Calculated minimum direct gap and volume per atom for crystals that contain zinc

This memo covers 6 crystals that contain zinc. For each, minimum direct gap and volume per atom were calculated with r2SCAN, using the unnamed plane-wave code.

| crystal | structure | minimum direct gap (eV) | volume per atom (Å³) |
|---|---|---|---|
| ZnSnAsP | I2_12_12_1 | 0.8 | 23.9 |
| Mg2Zn2CdTe5 | I-4m2 | 1.9 | 31.9 |
| BaZn3O4 | Cmmm | 0.7 | 15.5 |
| Ca3Zn2CdSe3S3 | P31m | 2.1 | 27.9 |
| Li2ZnGeTe2Se2 | P1 | 1.8 | 26.5 |
| TiZnCO | R3m | 1.4 | 12.4 |

The minimum direct gap ranges from 0.7 eV for BaZn3O4 to 2.1 eV for Ca3Zn2CdSe3S3. In most cases, a larger volume per atom goes with a larger minimum direct gap. ZnSnAsP and TiZnCO go against this. ZnSnAsP has the larger volume per atom (23.9 Å³ against 12.4 Å³), yet its minimum direct gap is smaller: 0.8 eV against 1.4 eV.